**Crystals of four elements: calculated band gaps**

We calculate the band gaps of 8 crystals of four elements with r2SCAN+rVV10, using VASP 6.6.1, and collect the results in the table below. All calculations use geometries relaxed beforehand with rVV10. The formula alone fixes the mean atomic mass, so this column does not come from the calculations.

\begin{tabular}{lrr}
\hline
crystal & mean atomic mass (u) & band gap (eV) \\
\hline
GeBi2Sb2Se7 (P3m1) & 107 & 0.313 \\
TlSbTeSe (Pmm2) & 133 & 0.000 \\
GeBi2Sb2S7 (P3m1) & 80 & 0.666 \\
GeBi2Sb2Te7 (P3m1) & 136 & 0.428 \\
ScBiSb2Te6 (Cm) & 126 & 0.730 \\
LiHgB2C2 (P-3m1) & 42 & 0.000 \\
ReW3TeS7 (P3m1) & 91 & 0.000 \\
Pt2TeSeS2 (P3m1) & 110 & 0.000 \\
\hline
\end{tabular}

Go down the group in GeBi2Sb2S7 0.666 eV, GeBi2Sb2Se7 0.313 eV, GeBi2Sb2Te7 0.428 eV, and the band gap changes direction along the way. The mean atomic mass and the band gap show no clear relation in this table. Averaged over the 4 crystals that contain bismuth, the band gap comes to 0.534 eV. The other crystals give a mean of 0.000 eV.